**Table of density of states near the Fermi level and work function across films that contain copper**

The following table gives calculated density of states near the Fermi level and work function for 9 films that contain copper. The calculations used LDA and were carried out in VASP.

| crystal | crystal structure | film | DOS within 0.2 eV of the Fermi level (states/eV per atom) | work function (eV) |
|---|---|---|---|---|
| Ca2CuCl2O2(100) | I4/mmm | 7.6 Å | 0.3 | 5.26 |
| Cu4Au(10-11) | R-3m | 4.6 Å | 0.3 | 5.02 |
| CuPt(110) | P4mm | 7.7 Å | 0.8 | 5.59 |
| Cu3Pt3Si2Sn4(10-10) | – | 11 Å, Si at the surface | 0.4 | 4.96 |
| Cu3Pt3Ge2Sn4(10-10) | – | 11 Å, Ge at the surface | 0.5 | 4.81 |
| CuH2(100) | rutile | 8.3 Å | 0.1 | 5.50 |
| AlCu(010) | C2/m | 8.0 Å | 0.3 | 4.86 |
| CuS(001) | Cmcm | 5.3 Å | 1.0 | 5.76 |
| Ti3AlCu2(010) | Pmmn | 16.7 Å | 0.8 | 4.01 |

Knowing the work function of a crystal in this set does not tell you much about its density of states near the Fermi level. Of the crystals listed, CuS(001) has the highest density of states near the Fermi level (1.0 states/eV per atom) and CuH2(100) has the lowest density of states near the Fermi level (0.1 states/eV per atom).